This table lists the maximum zone-centre phonon frequency without LO shift and formation energy of 11 crystals that contain lead, calculated with PET-MAD-S 1.6 in UPET 0.3.1. The mean atomic mass is determined by the formula and is therefore independent of the method used.

| crystal | structure | max. phonon at Γ, no LO shift (cm⁻¹) | formation energy (eV/atom) | mean atomic mass (u) |
|---|---|---|---|---|
| Si3Ge4Pb | R3m | 398 | 0.1359 | 73 |
| Be2Ge2Pb | P4/nmm | 486 | 0.3099 | 74 |
| Pb2NCl | R-3m | 377 | -0.2211 | 116 |
| Si3Pb3Sb8 | Pm | 375 | 0.2327 | 120 |
| Ge7SnPb4 | P3m1 | 256 | 0.2188 | 121 |
| HfPb2Se4 | I4/mmm | 235 | -0.8021 | 130 |
| Cu2HgPbTe4 | I-42m | 169 | -0.1626 | 131 |
| Pb7Se5S2 | Immm | 207 | -0.6866 | 136 |
| CdPbI4 | P4/mmm | 107 | -0.6262 | 138 |
| Pb5Te2S3 | R-3m | 231 | -0.6100 | 139 |
| Pb11Bi | Pmm2 | 65 | 0.0258 | 207 |

The mean atomic mass and the maximum zone-centre phonon frequency without LO shift broadly move in opposite directions: where the mean atomic mass is higher, the maximum zone-centre phonon frequency without LO shift is usually lower. One case that departs from this is Pb5Te2S3, whose mean atomic mass of 139 u exceeds the 131 u of Cu2HgPbTe4, while its maximum zone-centre phonon frequency without LO shift of 231 cm⁻¹ is higher than the 169 cm⁻¹ of Cu2HgPbTe4. Be2Ge2Pb shows the highest maximum zone-centre phonon frequency without LO shift in the set, 486 cm⁻¹, while Pb11Bi shows the lowest, 65 cm⁻¹. Separating the 3 crystals that contain germanium from the others gives mean values of the maximum zone-centre phonon frequency without LO shift of 380 cm⁻¹ and 221 cm⁻¹, respectively.